The following table gives calculated maximum atomic spin moment, gap between filled and empty levels and defect formation energy for 19 nitrogen interstitials. The calculations used r2SCAN as implemented in VASP 6.6.1.

| crystal | crystal structure | defect | max. spin moment of an atom (μB) | gap between filled and empty levels (eV) | defect formation energy (eV) |
|---|---|---|---|---|---|
| Al2GaN3 | P-3m1 | N interstitial, cell of 25 atoms | 0.22 | 0.000 | 5.4 |
| Al4InN5 | R-3m | N interstitial, cell of 41 atoms | 0.24 | 0.000 | 5.0 |
| Si2Ge3SnN8 | Pm | N interstitial, cell of 29 atoms | 0.41 | 1.440 | 4.3 |
| SiGe5N8 | I-4 | N interstitial, cell of 29 atoms | 0.35 | 0.865 | 4.2 |
| ScGa5N6 | R3 | N interstitial, cell of 25 atoms | 0.45 | 0.747 | 3.3 |
| RuAs2 | Pnnm | N interstitial, cell of 25 atoms | 0.29 | 0.000 | 3.1 |
| Zr3Si3N8 | R3 | N interstitial, cell of 29 atoms | 0.10 | 0.000 | 2.9 |
| ScInN2 | Cm | N interstitial, cell of 37 atoms | 0.28 | 0.683 | 2.7 |
| Sc2AlGaN4 | I-4 | N interstitial, cell of 33 atoms | 0.27 | 0.677 | 2.6 |
| ScGaN2 | P3m1 | N interstitial, cell of 37 atoms | 0.42 | 0.877 | 2.4 |
| Na3BN2 | P2_1/c | N interstitial, cell of 25 atoms | 0.37 | 1.316 | 2.4 |
| NaNO3 | R-3c | N interstitial, cell of 31 atoms | 0.30 | 1.351 | 2.4 |
| YScN2 | P4/mmm | N interstitial, cell of 33 atoms | 0.18 | 0.000 | 2.0 |
| Ti5SiN8 | I-4 | N interstitial, cell of 29 atoms | 0.24 | 0.411 | 1.9 |
| MnS | I-4m2 | N interstitial, cell of 33 atoms | 4.29 | 0.291 | 1.9 |
| YSc3AlN5 | Cm | N interstitial, cell of 31 atoms | 0.21 | 0.000 | 1.8 |
| KH2N | P2_1/m | N interstitial, cell of 33 atoms | 0.32 | 1.811 | 1.6 |
| NaH2N | Fddd | N interstitial, cell of 33 atoms | 0.35 | 1.940 | 1.6 |
| Ba2ZnAsN | P2_1/m | N interstitial, cell of 31 atoms | 0.28 | 0.631 | 0.6 |

In most pairs of crystals, the one whose maximum atomic spin moment is larger also has the larger gap between filled and empty levels. One departure from the trend concerns the N interstitial in MnS and the N interstitial in NaNO3. The maximum atomic spin moment is 4.29 μB for the N interstitial in MnS and 0.30 μB for the N interstitial in NaNO3, while the gap between filled and empty levels is 0.291 eV and 1.351 eV respectively, so the gap between filled and empty levels of the N interstitial in MnS is smaller. Of the entries, 3 contain sodium. Their gap between filled and empty levels averages 1.536 eV, against 0.527 eV for the others.

Defect energies are stated for neutral defects, with atoms exchanged against the pure elements.